The following table contains density of states near the Fermi level and work function for 10 films that contain germanium. The values were calculated with VASP at the PBEsol level.

```
crystal,crystal structure,film,DOS within 0.2 eV of the Fermi level (states/eV per atom),work function (eV)
CdCoNiGe(110),P4mm,4.0 Å,1.4,4.55
HfTiSiGe(010),P2_1/m,3.7 Å,1.2,4.19
ZrTiSiGe(010),P2_1/m,3.7 Å,1.1,4.02
MnCo2Ge(110),Heusler,6.0 Å,0.9,4.74
GdFe2Ge2(100),I4/mmm,8.0 Å,0.8,4.21
CoGe(100),–,"11 Å, Co at the surface",0.7,4.55
TiGe2(100),Fddd,11.2 Å,0.6,4.09
Rh7Ge2Pb5(10-10),–,"11 Å, Ge at the surface",0.6,4.21
Ge3Sn2Pb3(0001),–,"11 Å, Ge at the surface",0.5,4.46
Pt2Ge3Pb(010),–,"12 Å, Pb at the surface",0.5,4.12
```

For these crystals, the density of states near the Fermi level cannot be judged from the work function, as no clear trend is seen. The density of states near the Fermi level is 1.2 states/eV per atom for HfTiSiGe(010) and 0.6 states/eV per atom for Rh7Ge2Pb5(10-10), a clear difference, even though the work function is almost the same (4.19 eV and 4.21 eV). A mean density of states near the Fermi level of 0.5 states/eV per atom is found for the 3 crystals that contain lead, compared with 1.0 states/eV per atom for the remainder.